### Films with (11-20) faces, electron affinity, band gap and ionisation energy

Calculated electron affinity, band gap and ionisation energy of 8 films with (11-20) faces are given below. Method: PBE. Program: VASP. Before these calculations, all structures had been relaxed with PBEsol.

```
crystal        crystal structure              film  electron affinity (eV)  band gap (eV)  ionisation energy (eV)
Ge3Sn(11-20)                 R3m   6.3 Å, H-capped                    3.58          1.025                   4.601
Pb2SeS(11-20)               R-3m             8.5 Å                    3.41          1.183                   4.596
Si2Ge(11-20)                P3m1   5.8 Å, H-capped                    3.26          1.509                   4.770
SnC(11-20)              wurtzite  10.7 Å, H-capped                    2.61          1.955                   4.563
BaHfN2(11-20)                R3m             7.3 Å                    2.38          0.549                   2.928
MgO2(11-20)                 R-3m             6.3 Å                    2.33          2.405                   4.739
LaCuO2(11-20)               R-3m             5.7 Å                    1.51          1.740                   3.251
La3YO6(11-20)               P3m1             7.7 Å                    1.29          2.780                   4.066
```

In most cases, the larger the band gap, the smaller the electron affinity. Pb2SeS(11-20) and BaHfN2(11-20) depart from this. The band gap of Pb2SeS(11-20) is larger (1.183 eV against 0.549 eV), but its electron affinity is larger (3.41 eV against 2.38 eV). Crystals that contain oxygen (3 of them) average 2.308 eV in band gap. The remaining crystals average 1.244 eV. Of the crystals listed, La3YO6(11-20) has the largest band gap and BaHfN2(11-20) the smallest.